Table of elastic constant C12 and mean nearest-neighbour distance for crystals that contain tin

Consider 8 crystals that contain tin. For each of them, elastic constant C12 and mean nearest-neighbour distance were calculated with PBEsol, using VASP, and the results are collected in the table.

```
crystal             C12 (GPa)  mean nearest-neighbour distance (Å)
NaSn (P4/mmm)           16.91                                3.185
Sn3Te2Se (P-3m1)        22.82                                3.065
SnPbSe2 (R-3m)          26.45                                2.997
RbSnAs (P6_3mc)         18.34                                2.947
TiRu2Sn (Heusler)      150.99                                2.694
Ag2HgSnSe4 (I-42m)      48.55                                2.595
VFe2Sn (Heusler)       218.17                                2.555
Si5GeSn2 (P-42m)        49.95                                2.440
```

Elastic constant C12 and mean nearest-neighbour distance tend to move in opposite directions here, a higher elastic constant C12 mostly coming with a smaller mean nearest-neighbour distance. Compare Sn3Te2Se with RbSnAs. With 22.82 GPa against 18.34 GPa, Sn3Te2Se has the higher elastic constant C12, and still its mean nearest-neighbour distance is larger: 3.065 Å against 2.947 Å. The mean nearest-neighbour distance ranges from 2.440 Å for Si5GeSn2 up to 3.185 Å for NaSn.